# Calculated shear modulus and density for crystals of space group R32

For 12 crystals of space group R32 I calculated the shear modulus and density with PBEsol in the unnamed code. The results are in the table that follows.

```
crystal      shear modulus (GPa)  density (g/cm³)
TaNb2N3                      237            10.63
W3P2C                        152            13.35
TaNb2C3                      121             9.84
Ta3PC2                       117            12.89
Ta3P2C                       108            12.05
GaInO3                        75             6.91
Ti3Al2Mo3                     60             6.56
InPd5                         53            11.72
CrBiO3                        41             8.12
GaInS3                        28             4.68
Ba2SrPt3Sb3                   23             8.64
GaInSe3                       18             6.00
```

Crystals with a higher shear modulus tend to have a higher density as well, though not in every case. Not every crystal fits. Compared with Ta3PC2, TaNb2N3 has a higher shear modulus (237 GPa versus 117 GPa) but a lower density (10.63 g/cm³ versus 12.89 g/cm³).